### Results for point defects in crystals that contain iron: distance to the site's neighbours, change in volume per atom, density of states near the Fermi level and maximum atomic spin moment

Using VASP at the PBE level, we obtain the distance to the site's neighbours, change in volume per atom, density of states near the Fermi level and maximum atomic spin moment of 6 point defects in crystals that contain iron, listed in the table.

| crystal | crystal structure | defect | mean distance to neighbours (Å) | change in volume (%) | DOS within 0.4 eV of the Fermi level (states/eV per atom) | max. spin moment of an atom (μB) |
|---|---|---|---|---|---|---|
| LiFeAs | P4/nmm | 25% Zn | 2.7193 | -1.04 | 0.60 | 0.00 |
| FeNiPt2 | P4/mmm | 12.5% Mn | 2.7096 | 0.29 | 0.90 | 3.71 |
| FeCoSi | P-3m1 | 25% Ga, −1.2% biaxial strain in the (0001) plane | 2.6027 | 1.16 | 0.63 | 2.76 |
| Fe3CoNi8 | Pmmm | 6.25% Au | 2.5786 | 3.09 | 0.86 | 2.92 |
| In2FeS4 | spinel | 12.5% Co | 2.3659 | -4.14 | 0.42 | 3.28 |
| Fe3N | P6_322 | O-doped, cell of 24 atoms | 1.9826 | 1.12 | 0.87 | 2.40 |

The distance to the site's neighbours spans from 1.9826 Å for O-doped Fe3N to 2.7193 Å for LiFeAs with 25% Zn. The change in volume per atom does not follow the distance to the site's neighbours in any clear way across these crystals.